Listed below are the lattice parameter a, refractive index and static permittivity of 11 crystals of space group R-3 that contain oxygen. None of the values is taken from experiment: each was calculated with PBE, with VASP 6.6.1 used for the runs.

```
crystal    a (Å)  long-wavelength refractive index  static relative permittivity
MgGeO3     5.010                              1.91                         11.37
TiZnO3     5.126                              2.41                         27.95
LaScB2O6   5.005                              1.92                         17.63
Cs2SnH6O6  7.431                              1.66                          6.98
Li2TaSbO6  5.214                              2.16                         32.33
MgCdC2O6   4.846                              1.75                          8.31
MgSnB2O6   4.766                              1.84                          8.76
Li8HfO6    5.492                              1.83                         13.59
MgSiO3     4.782                              1.78                          9.99
MgSnO3     5.328                              1.97                         10.96
ZnGeO3     5.045                              2.12                         16.62
```

As a rule, though not without exceptions, the refractive index is higher for those crystals whose static permittivity is higher. If Li8HfO6 is compared with MgSnO3, the tendency is seen to be reversed. The static permittivity of Li8HfO6 (13.59) is higher than that of MgSnO3 (10.96), whereas its refractive index (1.83) is lower than that of MgSnO3 (1.97). The highest static permittivity in the table is found for Li2TaSbO6, at 32.33, and the lowest static permittivity for Cs2SnH6O6, at 6.98.